The table below lists the maximum shift of a host atom and defect formation energy of 12 point defects in crystals that contain sulfur, calculated with PBEsol in VASP 6.6.1.

| crystal | crystal structure | defect | max. shift of a host atom (Å) | defect formation energy (eV) |
|---|---|---|---|---|
| Pt3TeSe4S | Cm | S-on-Se antisite (site 2 of 4), cell of 27 atoms | 0.0 | 0.0 |
| Mg2ZnCdS4 | R3m | Mg-on-Zn antisite, cell of 32 atoms | 0.1 | -1.3 |
| Na2Cd3S4 | P-43m | Na vacancy (site 1 of 2), cell of 35 atoms | 0.1 | 2.2 |
| TiS | WC type | Ti-on-S antisite, cell of 36 atoms | 0.2 | 2.9 |
| Li2AlInS4 | I-4 | In-on-Al antisite, cell of 32 atoms | 0.2 | 1.4 |
| BaHfS3 | I4/mcm | S vacancy (6-fold site), cell of 29 atoms | 0.3 | 3.4 |
| Sb2TeSeS | – | Te vacancy (3-fold site), sheet, cell of 19 atoms | 0.3 | 1.1 |
| NiSbS | P2_13 | S vacancy, cell of 23 atoms | 0.5 | 2.1 |
| CrCuS2 | R3m | Cr interstitial, cell of 29 atoms | 0.5 | 1.5 |
| Pb4Se3S | P4/mmm | Se interstitial, cell of 33 atoms | 1.2 | 1.5 |
| AlInS3 | P6_3/mmc | In interstitial, cell of 31 atoms | 1.3 | 2.2 |
| Cd3HgSeS3 | P3m1 | Cd interstitial, cell of 33 atoms | 2.7 | 0.9 |

Among these crystals, the S vacancy in BaHfS3 has the highest defect formation energy, at 3.4 eV, and the Mg-on-Zn antisite in Mg2ZnCdS4 the lowest, at -1.3 eV. The maximum shift of a host atom does not follow the defect formation energy in any clear way here. For the 3 crystals in the table that contain cadmium, the mean defect formation energy comes to 0.6 eV. The remaining crystals have a mean of 1.8 eV.

Defect energies are for neutral defects, with atoms exchanged with the pure elements.